Crystals with the zinc-blende structure: volume per atom, minimum direct gap and density

We used Quantum ESPRESSO 7.5 with AM05 to calculate the volume per atom, minimum direct gap and density of 10 crystals with the zinc-blende structure. The table shows the values. The column for mean atomic mass is derived from the formula alone.

| crystal | volume per atom (Å³) | minimum direct gap (eV) | density (g/cm³) | mean atomic mass (u) |
|---|---|---|---|---|
| BN | 5.8 | 8.85 | 3.523 | 12.4 |
| ZnO | 11.8 | 0.63 | 5.706 | 40.7 |
| ZnS | 19.3 | 2.12 | 4.196 | 48.7 |
| GaP | 20.3 | 1.76 | 4.128 | 50.3 |
| AlP | 20.6 | 3.11 | 2.335 | 29.0 |
| SrO | 21.5 | 3.48 | 3.996 | 51.8 |
| GaAs | 22.8 | 0.40 | 5.274 | 72.3 |
| InP | 25.6 | 0.58 | 4.724 | 72.9 |
| SiSn | 27.1 | 0.60 | 4.501 | 73.4 |
| AlSb | 29.3 | 1.46 | 4.213 | 74.4 |

In general, a higher mean atomic mass goes with a larger volume per atom, with some exceptions. ZnS and AlP go against this tendency. The mean atomic mass of ZnS is higher (48.7 u against 29.0 u), yet its volume per atom is smaller (19.3 Å³ against 20.6 Å³). The volume per atom ranges from 5.8 Å³ for BN to 29.3 Å³ for AlSb.